### Crystals that contain titanium: formation energy and maximum zone-centre phonon frequency without LO shift

Below are 8 crystals that contain titanium with their formation energy and maximum zone-centre phonon frequency without LO shift. I computed every value in the unnamed plane-wave code at the r2SCAN level.

\begin{tabular}{lrr}
\hline
crystal & formation energy (eV/atom) & max. phonon at Γ, no LO shift (cm⁻¹) \\
\hline
TiAl3 (I4/mmm) & -0.45 & 360.89 \\
Ti3SiN2 (Amm2) & -1.12 & 675.18 \\
HfTiPb2O6 (Pmm2) & -2.64 & 729.23 \\
Ti2SeS (P-6m2) & -1.41 & 315.89 \\
TiAlIr (I4mm) & -0.80 & 379.11 \\
ZrTiO4 (Pmma) & -3.49 & 675.78 \\
Ti3Ga (P6\_3/mmc) & -0.36 & 298.67 \\
ScTiN2 (R-3m) & -2.08 & 636.80 \\
\hline
\end{tabular}

I find the highest formation energy for Ti3Ga (-0.36 eV/atom) and the lowest formation energy for ZrTiO4 (-3.49 eV/atom). As a rule, the maximum zone-centre phonon frequency without LO shift is lower where the formation energy is higher, though not in every case. This does not hold for TiAlIr and Ti2SeS: TiAlIr has the higher formation energy of the two, -0.80 eV/atom against -1.41 eV/atom, and still the higher maximum zone-centre phonon frequency without LO shift, 379.11 cm⁻¹ against 315.89 cm⁻¹.